# Table: band gaps for crystals of space group I4/mmm that contain oxygen

I calculated the band gaps of 10 crystals of space group I4/mmm that contain oxygen with LDA in VASP 6.6.1. The results are in the table. These values rest on structures relaxed with PBEsol. For completeness: the mean atomic mass is derived from the formula alone.

```
crystal	band gap (eV)	mean atomic mass (u)
Sr3Fe2Br2O5	0.0	51
La2CrO4	0.0	56
La2FeO4	0.0	57
Ba3Mo2O7	0.0	60
SiO2	5.3	20
SnO2	1.7	50
Ba3Pb2O7	0.4	78
La2PdO4	0.0	64
Y2TeO2	1.0	67
Ba3Bi2O6	0.3	84
```

For this set, the mean atomic mass and the band gap appear unrelated.